For 11 crystals of space group P-3m1, minimum direct gap, density and mean nearest-neighbour distance were computed with SCAN, using GPAW 26.7.0, and are collected below. For reference, the mean atomic mass is read off the formula rather than calculated.

| crystal | minimum direct gap (eV) | density (g/cm³) | mean nearest-neighbour distance (Å) | mean atomic mass (u) |
|---|---|---|---|---|
| CsTlI2 | 3.3 | 4.90 | 3.6239 | 147.77 |
| CsTlBr2 | 3.6 | 4.91 | 3.4262 | 124.27 |
| Lu2O3 | 4.4 | 10.51 | 2.2116 | 79.59 |
| BaMg2As2 | 1.9 | 4.12 | 2.8299 | 67.16 |
| La2O3 | 4.3 | 6.59 | 2.4373 | 65.16 |
| Mg2CdAs2 | 0.8 | 4.71 | 2.6866 | 62.17 |
| SiGe | 0.3 | 3.93 | 2.3937 | 50.36 |
| CaMg2As2 | 2.3 | 3.41 | 2.7276 | 47.71 |
| CaZn2P2 | 1.4 | 4.10 | 2.5168 | 46.56 |
| Sc2InN3 | 2.5 | 5.81 | 2.2570 | 41.13 |
| Sc2AlN3 | 2.4 | 4.26 | 2.1601 | 26.49 |

Range of density: from 3.41 g/cm³ for CaMg2As2 up to 10.51 g/cm³ for Lu2O3. Sorting by density roughly sorts by minimum direct gap as well, with a higher density usually meaning a larger minimum direct gap. An exception is Mg2CdAs2 against CaMg2As2. Its density is higher (4.71 g/cm³ against 3.41 g/cm³), yet its minimum direct gap is smaller (0.8 eV against 2.3 eV).